## Maximum shift of a host atom, defect formation energy and outward shift of the neighbours of sodium vacancies from calculation

We calculated the maximum shift of a host atom, defect formation energy and outward shift of the neighbours of 8 sodium vacancies with MACE-MPA-0, using MACE 0.3.16, and collect the results in the table below.

| crystal | crystal structure | defect | max. shift of a host atom (Å) | defect formation energy (eV) | mean outward shift of neighbours (Å) |
|---|---|---|---|---|---|
| NaAg2 | cubic Laves | Na vacancy, cell of 23 atoms | 0.18 | 0.7 | 0.0 |
| NaH | rock salt | Na vacancy, cell of 31 atoms | 0.16 | 0.8 | 0.2 |
| Na2PtO2 | Immm | Na vacancy, −1.2% biaxial strain in the (001) plane, cell of 34 atoms | 0.18 | 1.4 | 0.1 |
| NaBiSeS | R3m | Na vacancy, cell of 27 atoms | 0.14 | 1.9 | 0.1 |
| NaLiPt4 | F-43m | Na vacancy, cell of 23 atoms | 0.56 | 2.0 | -0.1 |
| Na3SbO3 | I-43m | Na vacancy, cell of 27 atoms | 0.20 | 2.3 | 0.1 |
| Na3LiAl4O8 | C2 | Na vacancy (site 2 of 2), cell of 31 atoms | 0.34 | 2.9 | 0.1 |
| Na3GdBr6 | R3 | Na vacancy (site 3 of 3), cell of 29 atoms | 0.24 | 2.9 | 0.1 |

A higher defect formation energy is, for most of the crystals, accompanied by a larger maximum shift of a host atom. This trend is not without exceptions. The Na vacancy in NaBiSeS has a higher defect formation energy than the Na vacancy in NaAg2 (1.9 eV against 0.7 eV), yet its maximum shift of a host atom is smaller (0.14 Å against 0.18 Å). With a maximum shift of a host atom of 0.56 Å, the Na vacancy in NaLiPt4 stands at the upper end of the range, while the Na vacancy in NaBiSeS, at 0.14 Å, marks the lower end. Defect energies are reported for neutral defects, taking the pure elements as the source and sink of exchanged atoms.